This table records the band gap, ionisation energy and surface energy calculated for 11 films with (110) faces. VASP was used with PBE throughout.

| crystal | crystal structure | film | band gap (eV) | ionisation energy (eV) | surface energy (J/m²) |
|---|---|---|---|---|---|
| NbNO(110) | I4_1md | 8.4 Å | 1.7 | 6.3 | 1.2 |
| Sc3InN4(110) | P4/mmm | 11.4 Å | 0.9 | 3.9 | 1.0 |
| Mg2Si(110) | antifluorite | 9.0 Å | 0.5 | 3.9 | 0.8 |
| CdS(110) | zinc blende | 18.7 Å | 1.3 | 6.0 | 0.4 |
| Pb6SeS5(110) | P2/m | 7.4 Å | 1.0 | 5.1 | 0.3 |
| LiInTe2(110) | I-42d | 9.2 Å | 1.7 | 5.6 | 0.3 |
| ZnCl2(110) | I-42d | 8.3 Å | 3.7 | 7.7 | 0.2 |
| KBH4(110) | F-43m | 11.9 Å | 5.2 | 6.5 | 0.2 |
| CsCl(110) | rock salt | 7.5 Å | 3.8 | 5.3 | 0.2 |
| RbBr(110) | rock salt | 12.4 Å | 3.7 | 5.4 | 0.2 |
| LiAgF2(110) | Pmn2_1 | 8.5 Å | 1.8 | 6.5 | 0.2 |

Where the surface energy was higher, the band gap was usually smaller. The tendency did not hold for NbNO(110) and Pb6SeS5(110). NbNO(110) had a surface energy of 1.2 J/m² and a band gap of 1.7 eV, while Pb6SeS5(110) had 0.3 J/m² and 1.0 eV, so the higher surface energy came with the larger band gap. The band gap ranged from 0.5 eV for Mg2Si(110) to 5.2 eV for KBH4(110).